The density and lattice parameter a of crystals with the Heusler structure

Using SevenNet and SevenNet-l3i5, we obtained the density and lattice parameter a of 12 crystals with the Heusler structure, listed in the table that follows.

| crystal | density (g/cm³) | a (Å) |
|---|---|---|
| Zn2CuAu | 11.0 | 6.1833 |
| CsNa2Bi | 4.6 | 8.2443 |
| ScTaFe2 | 9.6 | 6.1538 |
| Fe2RuPb | 11.3 | 6.2669 |
| AlCo2Mo | 7.9 | 5.8824 |
| LuInAu2 | 13.7 | 6.9263 |
| Li2LuIn | 6.5 | 6.7750 |
| TiCo2Sn | 8.4 | 6.0912 |
| Ta2RuW | 16.2 | 6.4240 |
| InFeCo2 | 9.0 | 5.9813 |
| Li2InSn | 5.1 | 6.8467 |
| Ni2WSn | 12.3 | 6.1000 |

CsNa2Bi has the largest lattice parameter a in the table, at 8.2443 Å, and AlCo2Mo has the smallest lattice parameter a, at 5.8824 Å. Comparing the density with the lattice parameter a, no clear trend emerges across these crystals.